## Results for films with (11-20) faces: electron affinity, surface energy, ionisation energy and band gap

Each of the 17 films with (11-20) faces in the table has its electron affinity, surface energy, ionisation energy and band gap listed, as calculated with PBE in VASP.

| crystal | crystal structure | film | electron affinity (eV) | surface energy (J/m²) | ionisation energy (eV) | band gap (eV) |
|---|---|---|---|---|---|---|
| Mg4Te3Se(11-20) | P3m1 | 11.3 Å | 3.364 | 0.3 | 5.84 | 2.475 |
| ZnGeN2(11-20) | P3m1 | 4.8 Å | 5.154 | 1.2 | 5.61 | 0.459 |
| Cd5Te4S(11-20) | R3m | 9.2 Å | 4.069 | 0.2 | 5.43 | 1.361 |
| CdHgTeS(11-20) | R3m | 6.7 Å | 4.442 | 0.2 | 5.43 | 0.986 |
| CdTe(11-20) | wurtzite | 11.7 Å | 3.966 | 0.2 | 5.37 | 1.408 |
| BeTe(11-20) | wurtzite | 12.0 Å | 3.072 | 0.4 | 5.34 | 2.269 |
| Ga2SbP(11-20) | P3m1 | 4.1 Å | 3.772 | 0.3 | 5.32 | 1.548 |
| Si2Pb(11-20) | P3m1 | 4.2 Å | 4.292 | 0.6 | 4.89 | 0.594 |
| Al2CS(11-20) | R3m | 3.5 Å | 3.025 | 0.7 | 4.88 | 1.851 |
| Sn2SeS(11-20) | R-3m | 4.2 Å | 3.533 | 0.1 | 4.85 | 1.313 |
| GeSn4C3(11-20) | R3m | 3.8 Å | 4.188 | 0.7 | 4.80 | 0.616 |
| GdAgS2(11-20) | R3m | 8.8 Å | 3.829 | 0.4 | 4.73 | 0.899 |
| NaBiS2(11-20) | R-3m | 6.1 Å | 3.983 | 0.6 | 4.55 | 0.572 |
| CuScO2(11-20) | P6_3/mmc | 4.9 Å | 2.209 | 1.1 | 4.19 | 1.978 |
| CaGa2Sb2(11-20) | R-3m | 8.7 Å | 3.709 | 0.5 | 3.92 | 0.216 |
| LaYO3(11-20) | P3m1 | 5.7 Å | 1.410 | 1.1 | 3.84 | 2.428 |
| SrZn2Sb2(11-20) | P-3m1 | 9.1 Å | 3.089 | 0.4 | 3.81 | 0.723 |

In most pairs, the crystal with the larger electron affinity has the smaller band gap. The tendency does not hold for CdHgTeS(11-20) and CaGa2Sb2(11-20). The electron affinity of CdHgTeS(11-20) is larger, at 4.442 eV against 3.709 eV, but its band gap is larger: 0.986 eV against 0.216 eV.